## Mean nearest-neighbour distance and work function across single layers that contain antimony

Table of mean nearest-neighbour distance and work function for 9 single layers that contain antimony. The calculations were done in CP2K with LDA.

| crystal | mean nearest-neighbour distance (Å) | work function (eV) |
|---|---|---|
| InSb | 2.9362 | 4.60 |
| GaSbTe3 | 2.8656 | 5.14 |
| InSbSe3 | 2.7401 | 5.30 |
| GaSb | 2.7281 | 4.58 |
| VSbTe4 | 2.7174 | 5.22 |
| Ni2SbTe2 | 2.5475 | 4.79 |
| VSbSe4 | 2.5038 | 5.34 |
| VSbS4 | 2.3743 | 5.72 |
| SbP2 | 2.3712 | 4.26 |

Of all crystals in the table, VSbS4 has the largest work function (5.72 eV) and SbP2 the smallest work function (4.26 eV). Sorting by mean nearest-neighbour distance leaves the work function column without any clear trend. On average, the work function is 5.43 eV for the 3 crystals that contain vanadium and 4.78 eV for the others.